### Table of electron affinity and band gap for films with (100) faces

Using VASP with HSE06, we calculated the electron affinity and band gap of 9 films with (100) faces. The table summarises these values. The crystal structures were not relaxed with the same method. That step had already been done with PBEsol.

| crystal | crystal structure | film | electron affinity (eV) | band gap (eV) |
|---|---|---|---|---|
| HfTiO4(100) | Pmn2_1 | 7.8 Å | 2.91 | 5.540 |
| BaAl2Te4(100) | I422 | 4.2 Å | 2.89 | 2.917 |
| LaTeF(100) | P4/nmm | 8.5 Å | 3.05 | 2.303 |
| Al3AsP2(100) | Imm2 | 7.8 Å | 4.12 | 2.030 |
| Si5Ge(100) | Imm2 | 7.8 Å, H-capped | 3.22 | 1.923 |
| Al2Ga2InP5(100) | I-4m2 | 7.8 Å | 3.98 | 1.801 |
| MgHg2Te2S(100) | Imm2 | 6.7 Å | 4.14 | 1.394 |
| Al2GaAs3(100) | I-4m2 | 10.1 Å | 4.27 | 1.376 |
| HgTe(100) | zinc blende | 11.5 Å | 4.24 | 1.003 |

There is a general tendency for the electron affinity to be smaller in crystals whose band gap is larger. An exception appears with HfTiO4(100) and BaAl2Te4(100). The electron affinity of HfTiO4(100) is larger (2.91 eV, against 2.89 eV for BaAl2Te4(100)), even though HfTiO4(100) has the larger band gap (5.540 eV, against 2.917 eV). For the band gap, the two extremes are HfTiO4(100), at 5.540 eV, and HgTe(100), at 1.003 eV.